Crystals of space group C2/m and their density and mean nearest-neighbour distance

We consider here 7 crystals of space group C2/m, whose density and mean nearest-neighbour distance were computed with MACE-MPA-0 in MACE and are listed in the table that follows. Unlike the other columns, the mean atomic mass is fixed by the formula alone and was not calculated.

| crystal | density (g/cm³) | mean nearest-neighbour distance (Å) | mean atomic mass (u) |
|---|---|---|---|
| Mg3Zn2Be3S8 | 2.900 | 2.262 | 30.4 |
| K2BaSnO4 | 4.550 | 2.341 | 49.8 |
| Li3NbCu4O8 | 5.107 | 2.007 | 31.0 |
| Sc2Ge3Te3Se3 | 5.356 | 2.778 | 84.3 |
| MgCd2 | 6.306 | 3.095 | 83.0 |
| Zr7C3N4 | 6.908 | 2.306 | 52.2 |
| FeNi2B3 | 7.187 | 1.947 | 34.3 |

- At 3.095 Å, the mean nearest-neighbour distance of MgCd2 is the largest in the table, whereas that of FeNi2B3, at 1.947 Å, is the smallest.
- Taken as a whole, the table shows the mean nearest-neighbour distance increasing with the mean atomic mass, albeit not in every case.
- Compare FeNi2B3 with Mg3Zn2Be3S8. With 34.3 u against 30.4 u, FeNi2B3 has a higher mean atomic mass, yet its mean nearest-neighbour distance of 1.947 Å is smaller than the 2.262 Å of Mg3Zn2Be3S8.